The table holds mean nearest-neighbour distance and density for 18 crystals that contain oxygen. The values come from PBEsol+SOC calculations run in the unnamed plane-wave code.

```
crystal           structure  mean nearest-neighbour distance (Å)  density (g/cm³)
Li2O                  Pn-3m                                1.792            1.401
GeO2                 P3_121                                1.753            4.248
TiO2               P4_2/nmc                                1.886            4.574
LaClO                P4/nmm                                2.614            5.570
BaSrTi2O6               R3m                                2.057            5.650
ZrO2               P4_2/nmc                                2.073            6.151
LaOF                 P4/nmm                                2.363            6.191
BaZrO3     cubic perovskite                                2.264            6.285
Cu2O                  Pn-3m                                1.829            6.311
ZnCdO2                P-4m2                                2.030            6.332
KLaSn2O6             P4/mmm                                2.183            6.356
In2O                  Pn-3m                                2.175            6.438
HfSiO4             I4_1/amd                                1.710            6.958
WO3               ReO3 type                                1.899            7.027
NbBiO4                 Cmmm                                2.036            7.211
SnO2               P4_2/nmc                                2.032            7.319
Ag2O                  Pn-3m                                2.037            7.388
HfO2               P4_2/nmc                                2.060           10.643
```

Of all entries, HfO2 has the highest density, at 10.643 g/cm³, and Li2O the lowest, at 1.401 g/cm³. No clear link between mean nearest-neighbour distance and density appears here. Down the group, density rises at each step: TiO2 4.574 g/cm³, ZrO2 6.151 g/cm³, HfO2 10.643 g/cm³.